Crystals of space group R32: transverse speed of sound and shear modulus

The transverse speed of sound and shear modulus listed here for 10 crystals of space group R32 are calculated values (SevenNet-0, SevenNet 0.13.0).

| crystal | transverse speed of sound (km/s) | shear modulus (GPa) |
|---|---|---|
| ScAl3O6 | 5.2 | 105.08 |
| WTeO6 | 3.5 | 80.32 |
| Na3LiTa4O12 | 3.1 | 66.70 |
| LuYO3 | 3.0 | 63.77 |
| Co2Ru3Mo3 | 2.4 | 63.68 |
| AlIn3O6 | 3.1 | 61.46 |
| InFeO3 | 3.1 | 57.36 |
| CdSnO3 | 2.6 | 44.60 |
| YTlO3 | 2.2 | 36.87 |
| Zr3Nb3Hg2 | 1.7 | 27.20 |

The shear modulus is highest for ScAl3O6 (105.08 GPa) and lowest for Zr3Nb3Hg2 (27.20 GPa). On the whole, the shear modulus is higher for crystals whose transverse speed of sound is higher. Not every pair fits. Although the transverse speed of sound of AlIn3O6 is higher than that of LuYO3 (3.1 km/s, 3.0 km/s), its shear modulus, 61.46 GPa, is lower than the 63.77 GPa of LuYO3.